## Results on lattice parameter a, elastic constant C44 and Young's modulus for crystals with the half-Heusler structure

Listed below are the lattice parameter a, elastic constant C44 and Young's modulus of 13 crystals with the half-Heusler structure. All values are calculated, with PET-OMAD-S as the method and UPET 0.3.1 as the program.

| crystal | a (Å) | C44 (GPa) | Young's modulus (GPa) |
|---|---|---|---|
| TiRhSb | 6.07 | 55.20 | 137.93 |
| LiCuS | 5.47 | 53.14 | 112.74 |
| RuMoSi | 5.75 | 90.28 | 203.30 |
| NbRuSi | 5.85 | 40.67 | 104.31 |
| InAuBi | 6.78 | 0.82 | 7.51 |
| LiGaC | 4.94 | 101.30 | 270.86 |
| ZrIrSb | 6.30 | 66.71 | 159.65 |
| ScNiSb | 6.04 | 60.48 | 158.03 |
| CaAuBi | 6.84 | 31.81 | 72.41 |
| MgAuSb | 6.45 | 29.25 | 61.76 |
| MgNiBi | 6.18 | 39.06 | 102.68 |
| MgNiSb | 6.01 | 46.74 | 120.85 |
| MgNiAs | 5.73 | 44.90 | 113.71 |

In general, the higher the Young's modulus, the higher the elastic constant C44, with some exceptions. One departure from the trend concerns MgNiSb and LiCuS. With a Young's modulus of 120.85 GPa, MgNiSb lies above LiCuS at 112.74 GPa, but its elastic constant C44, 46.74 GPa, is lower than that of LiCuS, 53.14 GPa.

The series MgNiAs 113.71 GPa, MgNiSb 120.85 GPa, MgNiBi 102.68 GPa differs only in one element, taken from successive rows of the same group. Its Young's modulus, however, does not vary monotonically. A distinction can be drawn between the 3 crystals that contain gold, with a mean Young's modulus of 47.23 GPa, and the rest, with 148.41 GPa.